Calculated surface energy, band gap and density of states near the Fermi level, films with (11-20) faces

Calculated values of surface energy, band gap and density of states near the Fermi level for 13 films with (11-20) faces are given below. All runs used PBEsol in VASP.

| crystal | crystal structure | film | surface energy (J/m²) | band gap (eV) | DOS within 0.2 eV of the Fermi level (states/eV per atom) |
|---|---|---|---|---|---|
| ZrVC2(11-20) | R-3m | 6.2 Å | 3.0 | 0.0 | 0.410 |
| TaNbC2(11-20) | P-6m2 | 6.0 Å | 2.7 | 0.0 | 0.445 |
| CuPt(11-20) | R-3m | 9.5 Å | 2.2 | 0.0 | 0.587 |
| MoN(11-20) | WC type | 5.7 Å | 2.2 | 0.0 | 0.455 |
| ScP(11-20) | P6_3/mmc | 7.4 Å | 1.5 | 0.0 | 0.104 |
| LiMoC2(11-20) | R-3m | 9.2 Å | 1.3 | 0.0 | 0.381 |
| SnGeSiC(11-20) | R3m | 5.6 Å | 1.2 | 0.0 | 0.440 |
| Li2Pt(11-20) | P6/mmm | 10.4 Å | 1.0 | 0.0 | 0.267 |
| SiSn2Pb(11-20) | R3m | 6.7 Å | 0.6 | 0.0 | 0.531 |
| NaMoSO(11-20) | R3m | 4.6 Å | 0.5 | 0.0 | 0.467 |
| ZnCuTe2(11-20) | P3m1 | 6.2 Å | 0.4 | 0.0 | 0.747 |
| SnTeSe(11-20) | P3m1 | 4.1 Å | 0.4 | 0.0 | 0.650 |
| Ge3C(11-20) | P-6m2 | 3.6 Å | 0.3 | 0.0 | 0.295 |

In this table, knowing the density of states near the Fermi level of a crystal said little about its surface energy.